Point defects in crystals that contain antimony: defect formation energy, outward shift of the neighbours and maximum shift of a host atom

We calculated the defect formation energy, outward shift of the neighbours and maximum shift of a host atom of 10 point defects in crystals that contain antimony. The method was r2SCAN. The calculations ran in VASP.

```
crystal       crystal structure                                                defect  defect formation energy (eV)  mean outward shift of neighbours (Å)  max. shift of a host atom (Å)
Ga2In3Sb2As3                R3m  In vacancy (next to 1 As and 3 Sb), cell of 29 atoms                           2.0                                  −0.5                           0.61
In3SbP2                    C222             P vacancy (site 2 of 3), cell of 23 atoms                           2.3                                  −0.2                           0.52
GaSb                zinc blende                   Ga-on-Sb antisite, cell of 32 atoms                           1.9                                  −0.2                           0.20
Al7Sb6As                    R3m            Al vacancy (site 3 of 7), cell of 41 atoms                           3.2                                  −0.2                           0.22
Al7GaSb4As4                  Cm            As vacancy (site 2 of 4), cell of 31 atoms                           3.8                                  −0.1                           0.48
Cu3SbS4                   I-42m            Cu vacancy (site 1 of 2), cell of 31 atoms                           0.7                                   0.0                           0.07
InTlSb4                  P6/mmm                   In-on-Tl antisite, cell of 36 atoms                           0.3                                   0.0                           0.06
GeSb2Te4                   R-3m                   Te-on-Ge antisite, cell of 28 atoms                           0.2                                   0.1                           0.12
SrCd2Sb2                  P-3m1                   Sr-on-Cd antisite, cell of 30 atoms                          −1.0                                   0.2                           0.18
BaPtSb                    P-6m2                          Sb vacancy, cell of 23 atoms                           3.0                                   0.2                           0.20
```

As a rule, a larger maximum shift of a host atom goes with a higher defect formation energy in this table. Compare the In vacancy in Ga2In3Sb2As3 with the Al vacancy in Al7Sb6As. The In vacancy in Ga2In3Sb2As3 has a maximum shift of a host atom of 0.61 Å, the Al vacancy in Al7Sb6As one of 0.22 Å. Still, the In vacancy in Ga2In3Sb2As3 has a lower defect formation energy, with 2.0 eV against 3.2 eV. Averaged over the 3 crystals that contain arsenic, the defect formation energy is 3.0 eV. Averaged over the others, it is 1.1 eV. The As vacancy in Al7GaSb4As4 has the highest defect formation energy, with 3.8 eV. The Sr-on-Cd antisite in SrCd2Sb2 has the lowest, with −1.0 eV. The defect energies assume neutral defects. They also assume that atoms go to or come from the pure elements.